# Table of density of states near the Fermi level, work function and mean nearest-neighbour distance for films with (100) faces

All entries in the table come from r2SCAN calculations in the unnamed code and give the density of states near the Fermi level, work function and mean nearest-neighbour distance of 12 films with (100) faces.

```
crystal           crystal structure                     film  DOS within 0.2 eV of the Fermi level (states/eV per atom)  work function (eV)  mean nearest-neighbour distance (Å)
LiTiO2(100)                I4_1/amd                    6.1 Å                                                       0.19                2.15                                1.970
Nb3W3Se2O10(100)                  –  10 Å, Se at the surface                                                       0.53                4.68                                2.054
Ba2PdO3(100)                      –  10 Å, Ba at the surface                                                       0.25                2.36                                2.203
AlNi3Ge2(100)                     –   8 Å, Al at the surface                                                       0.54                4.24                                2.332
Pt2SiGe(100)                      –   8 Å, Ge at the surface                                                       0.25                4.99                                2.460
Al2Cu(100)                        –   9 Å, Al at the surface                                                       0.27                4.14                                2.469
Al5Cu3Ru2(100)                 C2/m                   18.2 Å                                                       0.41                4.57                                2.490
AlCu4Ag2Sn(100)                   –   9 Å, Al at the surface                                                       0.35                4.65                                2.599
TaW(100)                       Cmmm                    6.4 Å                                                       1.36                4.00                                2.642
VAl3(100)                    I4/mmm                    5.7 Å                                                       0.56                4.46                                2.646
TiAl3(100)                   I4/mmm                    7.8 Å                                                       0.57                4.42                                2.737
BaSi(100)                      Cmcm                   12.3 Å                                                       0.56                3.06                                2.929
```

The highest density of states near the Fermi level in the table belongs to TaW(100) (1.36 states/eV per atom), the lowest density of states near the Fermi level to LiTiO2(100) (0.19 states/eV per atom). Across the table, a higher density of states near the Fermi level and a larger mean nearest-neighbour distance generally occur together. The trend does not hold for Nb3W3Se2O10(100) and Pt2SiGe(100), among others: Nb3W3Se2O10(100) has the higher density of states near the Fermi level of the two (0.53 states/eV per atom against 0.25 states/eV per atom) but a smaller mean nearest-neighbour distance (2.054 Å against 2.460 Å). The comparison of AlNi3Ge2(100) with AlCu4Ag2Sn(100) also runs against the tendency. AlNi3Ge2(100) has a higher density of states near the Fermi level, 0.54 states/eV per atom compared with 0.35 states/eV per atom, while its mean nearest-neighbour distance, 2.332 Å, is smaller than that of AlCu4Ag2Sn(100), 2.599 Å.